**Band gap, lattice thermal conductivity at 300 K and shear modulus of crystals that contain sulfur**

We calculated the band gap, lattice thermal conductivity at 300 K and shear modulus of 9 crystals that contain sulfur with PBEsol in VASP 6.6.1. The results are collected in the table below.

```
crystal       structure  band gap (eV)  lattice thermal conductivity at 300 K (W/(m K))  shear modulus (GPa)
BeS            wurtzite          3.449                                            149.7                64.94
ZnBeS2           Pmc2_1          3.127                                             23.9                46.18
Y2SO2             P-3m1          2.892                                             15.6                69.80
Na4SeS           P4/mmm          2.164                                              3.6                16.86
Rb2S       antifluorite          1.995                                              2.5                 8.02
FeSeS          P2_12_12          0.439                                             21.4               115.08
Zn5TeSeS3           R3m          0.205                                              9.0                29.95
Cd2TeS              R3m          0.000                                              4.5                15.04
Hg4SeS3            Pmm2          0.000                                              1.0                15.07
```

In general, the shear modulus is higher where the lattice thermal conductivity at 300 K is higher, although there are exceptions. The tendency does not hold for BeS and FeSeS. For BeS, the lattice thermal conductivity at 300 K is 149.7 W/(m K) and the shear modulus is 64.94 GPa. For FeSeS, they are 21.4 W/(m K) and 115.08 GPa. So BeS has the higher lattice thermal conductivity at 300 K but the lower shear modulus. Likewise, ZnBeS2 does not follow the tendency when set against Y2SO2. With 23.9 W/(m K), ZnBeS2 has the higher lattice thermal conductivity at 300 K, while Y2SO2 has 15.6 W/(m K). The shear modulus of ZnBeS2, however, is lower: 46.18 GPa, where Y2SO2 has 69.80 GPa.